This table holds change in volume per atom and distance to the site's neighbours for 8 point defects in crystals that contain phosphorus. The values come from PBEsol calculations run in VASP 6.6.1.

```
crystal    crystal structure                      defect  change in volume (%)  mean distance to neighbours (Å)
Ga2SbP                  P3m1  Sn-doped, cell of 36 atoms                -0.318                            2.557
BaIr2P2               I4/mmm                      25% As                 2.018                            2.496
LaRu2P2               I4/mmm  Se-doped, cell of 25 atoms                 1.373                            2.445
AlGa4P5                I-4m2                      10% Ge                 1.395                            2.440
Ga6AsP5                 P3m1                      20% Si                 1.250                            2.435
Li2FeP2S6               P312                    5.56% Te                 2.996                            2.419
Ga3As2P                 P3m1   N-doped, cell of 36 atoms                -2.542                            2.060
B6P5N                     Cm  Si-doped, cell of 48 atoms                 1.835                            1.846
```

No crystal here exceeds the change in volume per atom of Li2FeP2S6 with 5.56% Te, which is 2.996 %, and none falls below that of N-doped Ga3As2P, which is -2.542 %. Knowing the distance to the site's neighbours of a crystal in this table tells little about its change in volume per atom. A mean change in volume per atom of -0.054 % holds for the 4 crystals that contain gallium, compared with 2.055 % for the others.